Crystals that contain phosphorus: longitudinal speed of sound and minimum optical phonon frequency

Below are 9 crystals that contain phosphorus. For each one, the table gives longitudinal speed of sound and minimum optical phonon frequency. The values come from LDA calculations in Quantum ESPRESSO 7.5.

| crystal | longitudinal speed of sound (km/s) | min. optical phonon at Γ (cm⁻¹) |
|---|---|---|
| MgBe2P2 (P-3m1) | 8.470 | 163 |
| Al4P3N (P-43m) | 8.367 | 149 |
| GaB2P3 (P3m1) | 8.163 | 106 |
| RuP2 (Pnnm) | 8.088 | 194 |
| GaBP2 (P-4m2) | 7.830 | 165 |
| Al4AsP3 (P3m1) | 7.223 | 66 |
| Al3AsP2 (P3m1) | 7.079 | 76 |
| Ga2BP3 (P3m1) | 7.009 | 75 |
| AlGa2SbP2 (P3m1) | 5.462 | 50 |

RuP2 has the highest minimum optical phonon frequency, at 194 cm⁻¹. AlGa2SbP2 has the lowest, at 50 cm⁻¹. Sort the crystals by minimum optical phonon frequency. The longitudinal speed of sound then mostly rises along the list. So a higher minimum optical phonon frequency tends to go with a higher longitudinal speed of sound.

RuP2 and MgBe2P2 are one exception. The minimum optical phonon frequency of RuP2 is higher (194 cm⁻¹ against 163 cm⁻¹). But its longitudinal speed of sound is lower (8.088 km/s against 8.470 km/s). Group the crystals. 4 of them contain aluminium, with a mean minimum optical phonon frequency of 85 cm⁻¹. The others give a mean of 141 cm⁻¹.